## Calculated values of maximum shift of a host atom, maximum atomic spin moment and gap between filled and empty levels for point defects in crystals that contain iodine

Calculations with PBE+D3(BJ), performed in VASP 6.6.1, yield the maximum shift of a host atom, maximum atomic spin moment and gap between filled and empty levels of the 12 point defects in crystals that contain iodine listed below.

| crystal | crystal structure | defect | max. shift of a host atom (Å) | max. spin moment of an atom (μB) | gap between filled and empty levels (eV) |
|---|---|---|---|---|---|
| BiSeI | Pnma | Bi vacancy, cell of 23 atoms | 1.7 | 0.260 | 0.00 |
| PI3 | R-3 | F interstitial, cell of 33 atoms | 1.1 | 0.149 | 0.33 |
| MgHgI4 | P2_1/m | I-on-Hg antisite, cell of 24 atoms | 0.9 | 0.221 | 0.00 |
| LiAgAu2I8 | P-1 | I vacancy (next to 1 Au and 2 Li), cell of 23 atoms | 0.4 | 0.190 | 0.00 |
| NiIBr | R3m | H interstitial, cell of 25 atoms | 0.4 | 1.259 | 0.13 |
| ZrZnI6 | R3 | H interstitial, cell of 33 atoms | 0.4 | 0.227 | 0.00 |
| LiAuI4 | P2_1/c | I vacancy (2-fold site), cell of 23 atoms | 0.3 | 0.228 | 0.04 |
| SnPb2I4Br2 | P3m1 | I vacancy (site 2 of 4), cell of 35 atoms | 0.3 | 0.110 | 0.21 |
| Sb2SeSI2 | Pmn2_1 | Sb-on-S antisite, cell of 24 atoms | 0.2 | 0.127 | 0.00 |
| SbSeI | Pnma | Se-on-I antisite, cell of 24 atoms | 0.2 | 0.266 | 0.00 |
| MgPb3I8 | P2/m | H interstitial, cell of 25 atoms | 0.2 | 0.240 | 0.63 |
| LaIO | P4/nmm | I vacancy, cell of 23 atoms | 0.0 | 0.053 | 0.21 |

No systematic dependence of the maximum shift of a host atom on the maximum atomic spin moment can be discerned among the crystals listed. With respect to the maximum atomic spin moment, the extremes are the H interstitial in NiIBr at 1.259 μB and the I vacancy in LaIO at 0.053 μB.